## Crystals that contain tantalum: density of states near the Fermi level and Fermi velocity

Below are LDA (VWN) values of density of states near the Fermi level and Fermi velocity for 15 crystals that contain tantalum, obtained with FLEUR. The underlying crystal structures were obtained by relaxation with PBEsol. The mean atomic mass requires no calculation beyond the formula.

| crystal | structure | DOS within 0.2 eV of the Fermi level (states/eV per atom) | mean Fermi velocity (×10⁵ m/s) | mean atomic mass (u) |
|---|---|---|---|---|
| TiTaC2 | P4/mmm | 0.30 | 6.9 | 63.21 |
| TiTaAl2 | Pmmm | 0.65 | 4.1 | 70.70 |
| ZrTaCN | R3m | 0.30 | 7.6 | 74.55 |
| ZrTaN2 | P-3m1 | 0.41 | 4.9 | 75.05 |
| ZrTaN2 | P-6m2 | 0.36 | 4.6 | 75.05 |
| TaCo3 | Cu3Au type | 1.00 | 2.6 | 89.44 |
| TaSiGe | I4mm | 0.28 | 7.6 | 93.89 |
| TaN | NiAs type | 0.17 | 4.4 | 97.48 |
| TaGe2 | I4/mmm | 0.28 | 7.8 | 108.74 |
| TiTa2Al | P4/mmm | 1.07 | 2.9 | 109.19 |
| TaCu | WC type | 0.65 | 4.8 | 122.25 |
| TaGe | zinc blende | 0.85 | 3.8 | 126.79 |
| TaCd3 | Cu3Au type | 0.36 | 5.4 | 129.55 |
| TaPtSi | half-Heusler | 1.18 | 2.6 | 134.71 |
| TiTaW2 | P4mm | 1.10 | 4.5 | 149.12 |

TaPtSi has the highest density of states near the Fermi level (1.18 states/eV per atom), TaN the lowest (0.17 states/eV per atom). Crystals with a higher Fermi velocity mostly have a lower density of states near the Fermi level. Compared with TaN, TaCd3 has a higher Fermi velocity, 5.4 ×10⁵ m/s against 4.4 ×10⁵ m/s, but a higher density of states near the Fermi level, 0.36 states/eV per atom against 0.17 states/eV per atom. The mean density of states near the Fermi level is 0.31 states/eV per atom for the 4 crystals that contain nitrogen and 0.70 states/eV per atom for all others.